With PBEsol in the unnamed plane-wave code, the maximum gap near the Fermi level and distance to the site's neighbours were calculated for 15 point defects in crystals that contain lanthanum. The results are listed in the table.

```
crystal    crystal structure                                             defect  max. gap near the Fermi level (eV)  mean distance to neighbours (Å)
LaFeBi2O6                 R3                         Cd-doped, cell of 30 atoms                                 0.5                             2.44
LiLa2FeO6                R-3                          F-doped, cell of 40 atoms                                 0.8                             2.00
LaBi2IO4              P4/mmm                         Pb-doped, cell of 32 atoms                                 1.2                             2.36
La2Ti2O7              Cmc2_1                                            3.57% N                                 1.8                             1.89
CaLa2S4                I-42d                          I-doped, cell of 28 atoms                                 1.9                             3.20
LaN3O6                   R3m                         Ba-doped, cell of 50 atoms                                 2.1                             2.79
RbLaS2                  R-3m                         Se-doped, cell of 28 atoms                                 2.5                             2.99
LaCO                    C2/m                          Y-doped, cell of 24 atoms                                 2.8                             2.30
La3NbO7                 Pnma                         Sr-doped, cell of 44 atoms                                 3.0                             2.55
Ba2LaNbO6               C2/m                                           16.7% Sn                                 3.3                             2.08
LaScO3                  Pnma                                           12.5% Ti                                 3.3                             2.04
La2O3                   C2/m  25% Ba, −4.5% biaxial strain in the (11-20) plane                                 3.4                             2.64
KLaHf2O6               I-42m                         Sc-doped, cell of 40 atoms                                 3.8                             2.06
LaNbO4                I4_1/a                                           12.5% Hf                                 4.0                             1.98
LaAlO3                  R-3c                         Ca-doped, cell of 40 atoms                                 4.1                             2.68
```

A clear link between maximum gap near the Fermi level and distance to the site's neighbours is not seen here. At the top of the range in distance to the site's neighbours stands I-doped CaLa2S4, with 3.20 Å. At the bottom stands La2Ti2O7 with 3.57% N, with 1.89 Å.